Point defects in crystals that contain cobalt and their maximum atomic spin moment, maximum shift of a host atom and outward shift of the neighbours

Each of the 8 point defects in crystals that contain cobalt below appears with its maximum atomic spin moment, maximum shift of a host atom and outward shift of the neighbours, computed with PBEsol in the unnamed code.

<table>
<tr><th>crystal</th><th>crystal structure</th><th>defect</th><th>max. spin moment of an atom (μB)</th><th>max. shift of a host atom (Å)</th><th>mean outward shift of neighbours (Å)</th></tr>
<tr><td>Co2P</td><td>I4/mmm</td><td>P vacancy, +1.5% biaxial strain in the (001) plane, cell of 23 atoms</td><td>0.410</td><td>0.1</td><td>-0.06</td></tr>
<tr><td>Hf3NbCo8</td><td>R3m</td><td>Co-on-Hf antisite (next to 12 Co, 3 Hf and 1 Nb), cell of 36 atoms</td><td>1.009</td><td>0.3</td><td>-0.06</td></tr>
<tr><td>CrCo3Si4</td><td>R3</td><td>Co vacancy, cell of 31 atoms</td><td>0.702</td><td>0.2</td><td>-0.04</td></tr>
<tr><td>FeCo2Ni</td><td>P3m1</td><td>Ni vacancy, cell of 35 atoms</td><td>2.352</td><td>0.0</td><td>-0.03</td></tr>
<tr><td>Al5Co4Pt</td><td>P4/mmm</td><td>Co-on-Al antisite (site 3 of 3), cell of 40 atoms</td><td>1.660</td><td>0.0</td><td>-0.02</td></tr>
<tr><td>Fe2Co3Cu3</td><td>P4mm</td><td>Co vacancy (next to 4 Co, 4 Cu and 4 Fe), cell of 31 atoms</td><td>2.644</td><td>0.0</td><td>-0.01</td></tr>
<tr><td>GaFe3Co4</td><td>P4/mmm</td><td>Ga-on-Fe antisite (site 3 of 3), cell of 32 atoms</td><td>2.791</td><td>0.0</td><td>0.03</td></tr>
<tr><td>CoMoTeO6</td><td>–</td><td>O vacancy (1-fold site), sheet, cell of 35 atoms</td><td>2.429</td><td>3.0</td><td>0.21</td></tr>
</table>

On the whole, the maximum atomic spin moment follows the outward shift of the neighbours, with a larger outward shift of the neighbours usually accompanied by a larger maximum atomic spin moment. Compared with the Co-on-Hf antisite in Hf3NbCo8, the Co vacancy in CrCo3Si4 has the larger outward shift of the neighbours (-0.04 Å against -0.06 Å), but its maximum atomic spin moment, 0.702 μB, is smaller than the 1.009 μB of the Co-on-Hf antisite in Hf3NbCo8.